This entry lists 11 films that contain titanium together with their work function and density of states near the Fermi level, which I obtained from BEEF-vdW calculations in VASP. The geometries come from an earlier relaxation with r2SCAN.

```
crystal             crystal structure    film  work function (eV)  DOS within 0.2 eV of the Fermi level (states/eV per atom)
TiTa4Mo5(110)                  P4/mmm   9.0 Å                4.78                                                       0.95
TiNb2Mo3(110)                  P4/mmm   4.5 Å                4.62                                                       1.50
TiTa2Si2(100)                  P4/mbm  13.2 Å                4.49                                                       0.62
Ti2CoNi2Si4(11-20)               P3m1   3.8 Å                4.46                                                       0.77
Ti3In3Ir2(10-10)                P-62m   6.3 Å                4.41                                                       0.84
Ti3Sn(10-10)                 P6_3/mmc  15.2 Å                4.41                                                       1.35
TiTaCN(11-20)                     R3m   4.6 Å                4.11                                                       0.51
TiMoC2(10-10)                    R-3m   3.5 Å                4.06                                                       0.64
Ti5AlSb2(101)                  I4/mcm   6.9 Å                3.97                                                       1.35
Ti2N(110)                      rutile   6.9 Å                3.71                                                       0.90
Ti6NO(10-11)                    P-31c   8.0 Å                3.41                                                       1.04
```

Of all entries, TiTa4Mo5(110) comes out with the largest work function (4.78 eV), while Ti6NO(10-11) has the smallest (3.41 eV). Knowing the density of states near the Fermi level of a crystal in this table tells me little about its work function. I get a mean work function of 3.74 eV for the 3 crystals that contain nitrogen and 4.40 eV for the remaining ones.